Values of defect formation energy and maximum shift of a host atom were calculated for 12 point defects in crystals that contain oxygen using MACE-MPA-0 in MACE and are tabulated here.

| crystal | crystal structure | defect | defect formation energy (eV) | max. shift of a host atom (Å) |
|---|---|---|---|---|
| Y2TaNbO8 | P2 | Nb-on-Y antisite (site 2 of 2), cell of 24 atoms | 4.819 | 0.308 |
| ZrHfO4 | Cmmm | Hf vacancy, cell of 23 atoms | 15.537 | 1.020 |
| GaInCu2O4 | P-3m1 | H interstitial, cell of 33 atoms | 0.469 | 0.164 |
| Al2GaInO6 | Cm | Ga-on-Al antisite (4-fold site), cell of 30 atoms | 2.673 | 0.091 |
| Zr2HfSiO8 | Cmm2 | O vacancy (site 2 of 4), cell of 23 atoms | 6.029 | 0.101 |
| ScAl2InO6 | R3 | Sc vacancy, cell of 39 atoms | 12.054 | 0.197 |
| ThHf2O6 | P-31m | Li interstitial, cell of 28 atoms | −0.479 | 0.204 |
| BaSrTiO4 | I4mm | O vacancy (site 1 of 3), cell of 34 atoms | 4.860 | 0.217 |
| Cd2SnO4 | Pbam | Al interstitial, cell of 29 atoms | 0.216 | 1.054 |
| Mg3ZnO4 | R-3m | H interstitial, cell of 33 atoms | 2.090 | 0.283 |
| KLi4NbO5 | P-1 | O vacancy (site 3 of 5), cell of 43 atoms | 5.602 | 0.410 |
| In4AsPO10 | P1 | O vacancy (site 6 of 10), cell of 31 atoms | 4.490 | 0.414 |

The maximum shift of a host atom and the defect formation energy show no clear relation in this table.